### Nitrogen-doped crystals: calculated change in volume per atom, distance to the site's neighbours and substitution energy

I calculated change in volume per atom, distance to the site's neighbours and substitution energy for 20 nitrogen-doped crystals with PBEsol, using VASP. The results are collected in the table below.

```json
[
  {"crystal": "Sr2Sc2As2C", "crystal structure": "P-6m2", "defect": "N-doped, cell of 28 atoms", "change in volume (%)": -0.862, "mean distance to neighbours (Å)": 2.26, "substitution energy (eV)": -2.9},
  {"crystal": "SiC", "crystal structure": "rock salt", "defect": "N-doped, cell of 54 atoms", "change in volume (%)": 0.024, "mean distance to neighbours (Å)": 2.06, "substitution energy (eV)": -2.0},
  {"crystal": "Li2Fe2CS", "crystal structure": "P4mm", "defect": "N-doped, cell of 24 atoms", "change in volume (%)": -0.887, "mean distance to neighbours (Å)": 1.92, "substitution energy (eV)": -0.9},
  {"crystal": "SiGe", "crystal structure": "Imm2", "defect": "N-doped, −1% biaxial strain in the (001) plane, cell of 32 atoms", "change in volume (%)": -5.189, "mean distance to neighbours (Å)": 2.21, "substitution energy (eV)": 0.2},
  {"crystal": "Li2MgSi", "crystal structure": "P-43m", "defect": "N-doped, cell of 32 atoms", "change in volume (%)": -2.002, "mean distance to neighbours (Å)": 3.02, "substitution energy (eV)": 0.9},
  {"crystal": "MgZnTe2", "crystal structure": "P3m1", "defect": "N-doped, cell of 36 atoms", "change in volume (%)": -4.993, "mean distance to neighbours (Å)": 1.99, "substitution energy (eV)": 1.3},
  {"crystal": "GaIn7As8", "crystal structure": "Pmm2", "defect": "N-doped, cell of 32 atoms", "change in volume (%)": -3.783, "mean distance to neighbours (Å)": 2.17, "substitution energy (eV)": 1.5},
  {"crystal": "LaB6", "crystal structure": "Pm-3m", "defect": "N-doped, cell of 28 atoms", "change in volume (%)": -1.279, "mean distance to neighbours (Å)": 1.69, "substitution energy (eV)": 2.3},
  {"crystal": "ZnSe", "crystal structure": "wurtzite", "defect": "N-doped, cell of 36 atoms", "change in volume (%)": -3.669, "mean distance to neighbours (Å)": 1.95, "substitution energy (eV)": 2.5},
  {"crystal": "Ag2O", "crystal structure": "Pn-3m", "defect": "N-doped, cell of 24 atoms", "change in volume (%)": -0.943, "mean distance to neighbours (Å)": 1.98, "substitution energy (eV)": 2.7},
  {"crystal": "In4SeS3", "crystal structure": "Pm", "defect": "N-doped, cell of 32 atoms", "change in volume (%)": -3.531, "mean distance to neighbours (Å)": 2.13, "substitution energy (eV)": 2.8},
  {"crystal": "ZnS", "crystal structure": "wurtzite", "defect": "N-doped, cell of 36 atoms", "change in volume (%)": -2.820, "mean distance to neighbours (Å)": 1.95, "substitution energy (eV)": 3.0},
  {"crystal": "CoSbS", "crystal structure": "P2_13", "defect": "N-doped, cell of 24 atoms", "change in volume (%)": -2.426, "mean distance to neighbours (Å)": 2.17, "substitution energy (eV)": 3.1},
  {"crystal": "RuS2", "crystal structure": "Pa-3", "defect": "N-doped, cell of 24 atoms", "change in volume (%)": -2.221, "mean distance to neighbours (Å)": 2.16, "substitution energy (eV)": 3.1},
  {"crystal": "NaLuS2", "crystal structure": "R-3m", "defect": "N-doped, cell of 28 atoms", "change in volume (%)": -2.258, "mean distance to neighbours (Å)": 2.65, "substitution energy (eV)": 3.3},
  {"crystal": "PtSnS", "crystal structure": "P2_13", "defect": "N-doped, cell of 24 atoms", "change in volume (%)": -2.449, "mean distance to neighbours (Å)": 2.30, "substitution energy (eV)": 3.4},
  {"crystal": "Ca3PbO", "crystal structure": "Pm-3m", "defect": "N-doped, cell of 35 atoms", "change in volume (%)": 0.502, "mean distance to neighbours (Å)": 2.37, "substitution energy (eV)": 3.6},
  {"crystal": "WMoO6", "crystal structure": "P4cc", "defect": "N-doped, cell of 32 atoms", "change in volume (%)": 0.583, "mean distance to neighbours (Å)": 1.81, "substitution energy (eV)": 4.8},
  {"crystal": "MgZnO2", "crystal structure": "R-3m", "defect": "N-doped, +2.4% biaxial strain in the (0001) plane, cell of 28 atoms", "change in volume (%)": -0.217, "mean distance to neighbours (Å)": 2.14, "substitution energy (eV)": 5.0},
  {"crystal": "YTaO4", "crystal structure": "P2_1", "defect": "N-doped, cell of 24 atoms", "change in volume (%)": 1.111, "mean distance to neighbours (Å)": 2.34, "substitution energy (eV)": 5.1}
]
```

The largest value of distance to the site's neighbours in this set, 3.02 Å, is that of N-doped Li2MgSi. The smallest, 1.69 Å, is that of N-doped LaB6. The distance to the site's neighbours and the substitution energy do not appear to be related in any clear way here. The defects are neutral, and their energies are for atoms exchanged with the pure elements.